Table of density of states near the Fermi level, change in volume per atom and substitution energy for point defects in crystals that contain arsenic

Calculations with PBE in VASP gave the density of states near the Fermi level, change in volume per atom and substitution energy shown here. The table contains 7 point defects in crystals that contain arsenic.

```
crystal     crystal structure                      defect  DOS within 0.4 eV of the Fermi level (states/eV per atom)  change in volume (%)  substitution energy (eV)
ZrAs                 P6_3/mmc  Si-doped, cell of 32 atoms                                                        0.4                 −0.06                       1.1
MoSiAs                 P4/nmm  Sb-doped, cell of 24 atoms                                                        0.5                  3.30                       2.4
TiAs                 P6_3/mmc  Pb-doped, cell of 32 atoms                                                        0.6                  1.77                       2.1
GaIn2SbAs2               P3m1  Mg-doped, cell of 24 atoms                                                        0.1                 −1.17                      −0.4
SnAs                rock salt  Ge-doped, cell of 32 atoms                                                        0.4                 −0.10                       0.5
Al2AsP                  P-3m1  Ge-doped, cell of 48 atoms                                                        0.2                  0.63                       1.3
Ga4Sb3As                  R3m   S-doped, cell of 32 atoms                                                        0.1                  0.45                       0.1
```

- The largest change in volume per atom in the table belongs to Sb-doped MoSiAs, at 3.30 %. The smallest belongs to Mg-doped GaIn2SbAs2, at −1.17 %.
- The substitution energy and the change in volume per atom tend to rise together. Where the substitution energy is higher, the change in volume per atom is mostly larger too.
- Against the trend, the change in volume per atom of Si-doped ZrAs is smaller than that of S-doped Ga4Sb3As, at −0.06 % against 0.45 %. This holds although the substitution energy of Si-doped ZrAs is higher, at 1.1 eV against 0.1 eV.

Defect energies are given for neutral defects. The reference for exchanged atoms is the pure elements.